### Surface energy, minimum direct gap, ionisation energy and mean nearest-neighbour distance for a set of films with (11-20) faces that contain fluorine

For 17 films with (11-20) faces that contain fluorine, the table gives surface energy, minimum direct gap, ionisation energy and mean nearest-neighbour distance as calculated with PBEsol in Quantum ESPRESSO 7.5.

| crystal | crystal structure | film | surface energy (J/m²) | minimum direct gap (eV) | ionisation energy (eV) | mean nearest-neighbour distance (Å) |
|---|---|---|---|---|---|---|
| BaSrI2F2(11-20) | R-3m | 6.4 Å | 0.159 | 3.28 | 5.48 | 2.8203 |
| SrClF(11-20) | P6_3/mmc | 6.2 Å | 0.610 | 4.78 | 6.20 | 2.5106 |
| LaSeF(11-20) | P6_3/mmc | 6.3 Å | 0.880 | 1.80 | 4.62 | 2.4907 |
| BaSrNF(11-20) | R3m | 7.7 Å | 0.664 | 0.74 | 2.17 | 2.4252 |
| Ba2CaF6(11-20) | P-3m1 | 8.5 Å | 0.373 | 5.72 | 6.51 | 2.4099 |
| CaHgI2F2(11-20) | R-3m | 5.9 Å | 0.152 | 2.32 | 6.13 | 2.4036 |
| SrCdF4(11-20) | R-3m | 5.9 Å | 0.549 | 4.08 | 6.51 | 2.3116 |
| SrCaF4(11-20) | R-3m | 4.0 Å | 0.496 | 5.98 | 7.16 | 2.2639 |
| KYF4(11-20) | R-3m | 7.9 Å | 0.398 | 6.49 | 7.65 | 2.2360 |
| LaAgF4(11-20) | R-3m | 4.1 Å | 0.341 | 3.74 | 6.75 | 2.2053 |
| CsRbSnF6(11-20) | P3m1 | 12.4 Å | 0.253 | 5.05 | 8.04 | 2.1815 |
| Sc3C2F(11-20) | P-3m1 | 9.9 Å | 2.143 | 0.48 | 3.30 | 2.1477 |
| CsRbTiF6(11-20) | P3m1 | 12.1 Å | 0.255 | 4.53 | 7.79 | 2.0885 |
| CsNbF6(11-20) | R-3 | 8.0 Å | 0.069 | 5.65 | 9.59 | 2.0389 |
| CsBrF6(11-20) | R-3 | 8.0 Å | 0.059 | 3.95 | 8.37 | 2.0279 |
| MgZnNF(11-20) | P-6m2 | 7.0 Å | 0.569 | 1.60 | 4.59 | 1.9441 |
| KCaCO3F(11-20) | P-6m2 | 5.1 Å | 0.446 | 4.07 | 5.71 | 1.7719 |

The surface energy is highest for Sc3C2F(11-20) and lowest for CsBrF6(11-20), at 2.143 J/m² and 0.059 J/m². The ionisation energy mostly falls as the surface energy rises: a higher surface energy tends to mean a lower ionisation energy.

Against this tendency, SrCaF4(11-20) has a higher surface energy than BaSrI2F2(11-20) (0.496 J/m² against 0.159 J/m²) and yet a higher ionisation energy (7.16 eV against 5.48 eV). One more counterexample is given by KYF4(11-20) and CaHgI2F2(11-20). The surface energy of KYF4(11-20), 0.398 J/m², is higher than the 0.152 J/m² of CaHgI2F2(11-20), yet the ionisation energy of KYF4(11-20), 7.65 eV, is higher than the 6.13 eV of CaHgI2F2(11-20). For the 4 crystals that contain caesium, the mean surface energy is 0.159 J/m². For the rest it is 0.598 J/m².